Table of mean nearest-neighbour distance and band gap for crystals of space group I-42m

The table lists the mean nearest-neighbour distance and band gap of 14 crystals of space group I-42m. I calculated all values with PBEsol in VASP 6.6.1.

| crystal | mean nearest-neighbour distance (Å) | band gap (eV) |
|---|---|---|
| Zr2HfTiO8 | 1.979 | 3.40 |
| K2CaSiO4 | 1.977 | 3.36 |
| KScZr2O6 | 2.158 | 3.09 |
| Ba6SiSnO10 | 2.185 | 1.76 |
| ScGaAg2S4 | 2.358 | 1.33 |
| Rb2KVO8 | 1.815 | 1.10 |
| Cu2HgI4 | 2.614 | 0.60 |
| Zr4Ag4Si5Ge3 | 2.691 | 0.00 |
| SrCaTa2O6 | 2.127 | 0.00 |
| CdCu2SnSe4 | 2.451 | 0.00 |
| Hg4TeS3 | 2.584 | 0.00 |
| InCd2AuSe4 | 2.602 | 0.00 |
| ZnAu2SnTe4 | 2.688 | 0.00 |
| La4MnFeCo2Si4 | 2.538 | 0.00 |

At the top of the mean nearest-neighbour distance range is Zr4Ag4Si5Ge3 with 2.691 Å, and at the bottom is Rb2KVO8 with 1.815 Å. Where the band gap is larger, the mean nearest-neighbour distance is mostly smaller. Against this trend, Cu2HgI4 has a mean nearest-neighbour distance of 2.614 Å, which is larger than the 2.127 Å of SrCaTa2O6, although its band gap of 0.60 eV is larger than the 0.00 eV of SrCaTa2O6. KScZr2O6 and Rb2KVO8 likewise do not follow the tendency. With 3.09 eV against 1.10 eV, KScZr2O6 has the larger band gap, while its mean nearest-neighbour distance, 2.158 Å, is larger than the 1.815 Å of Rb2KVO8. Measured band gaps are usually larger than those calculated with PBEsol.